Band gap, ionisation energy and electron affinity for a set of films that contain indium

In this exercise we work with 10 films that contain indium, whose band gap, ionisation energy and electron affinity were computed at the r2SCAN level in the unnamed plane-wave code. Before these calculations, all structures were relaxed with a different method, PBEsol.

| crystal | crystal structure | film | band gap (eV) | ionisation energy (eV) | electron affinity (eV) |
|---|---|---|---|---|---|
| TaInSe2S2(001) | P2_1/c | 9.5 Å | 0.26 | 5.00 | 4.74 |
| Ga3InSb2AsP(010) | Cm | 6.3 Å | 0.35 | 5.04 | 4.69 |
| InCuSe2(11-20) | R3m | 8.2 Å | 0.53 | 4.91 | 4.38 |
| In2CuAgS4(100) | I-4 | 5.6 Å | 1.06 | 5.23 | 4.17 |
| In2TlP3(11-20) | P3m1 | 8.4 Å | 1.25 | 5.34 | 4.09 |
| Ga4InAs5(11-20) | R3m | 8.1 Å | 1.29 | 5.19 | 3.91 |
| AlIn4Sb2P3(11-20) | R3m | 8.6 Å | 1.31 | 5.20 | 3.89 |
| Al3InAs4(010) | Cm | 8.2 Å | 1.93 | 5.65 | 3.72 |
| AlInSbP(11-20) | R3m | 4.2 Å | 1.99 | 5.58 | 3.59 |
| ScZnInO4(11-20) | R3m | 5.1 Å | 2.21 | 5.59 | 3.38 |

At the top of the range stands ScZnInO4(11-20), with a band gap of 2.21 eV. At the bottom stands TaInSe2S2(001), with 0.26 eV. Here the order by electron affinity is the order by band gap turned around, for every crystal in the table.